## Calculated lattice parameter a and maximum zone-centre phonon frequency without LO shift for crystals with the antifluorite structure

Here are lattice parameter a and maximum zone-centre phonon frequency without LO shift for 14 crystals with the antifluorite structure. None of these are measured. They were calculated with PET-OMAD-S in UPET.

| crystal | a (Å) | max. phonon at Γ, no LO shift (cm⁻¹) |
|---|---|---|
| Be2B | 4.56 | 708.2 |
| Be2Si | 5.26 | 462.8 |
| Ru2P | 5.48 | 378.6 |
| Al2Ru | 5.80 | 324.9 |
| Zn2Pt | 5.87 | 173.2 |
| In2Pt | 6.37 | 137.3 |
| Li2Sn | 6.47 | 271.8 |
| Zn2Pb | 6.49 | 119.0 |
| In2Ag | 6.55 | 127.0 |
| Mg2Cd | 6.68 | 188.8 |
| Mg2Sb | 6.88 | 176.4 |
| Rb2S | 7.67 | 145.5 |
| Rb2Se | 7.95 | 99.9 |
| Rb2Te | 8.43 | 82.6 |

Rb2Te has the largest lattice parameter a, at 8.43 Å. Be2B has the smallest, at 4.56 Å. Lattice parameter a and maximum zone-centre phonon frequency without LO shift tend to move in opposite directions. Where the lattice parameter a is larger, the maximum zone-centre phonon frequency without LO shift is usually lower. Mg2Cd and In2Pt are one exception. The lattice parameter a of Mg2Cd is larger (6.68 Å against 6.37 Å). But its maximum zone-centre phonon frequency without LO shift is higher (188.8 cm⁻¹ against 137.3 cm⁻¹). In the series Rb2S 7.67 Å, Rb2Se 7.95 Å, Rb2Te 8.43 Å, one element moves down its group. The lattice parameter a rises steadily. Group the crystals. 3 of them contain rubidium, with a mean lattice parameter a of 8.02 Å. The others give a mean of 6.04 Å.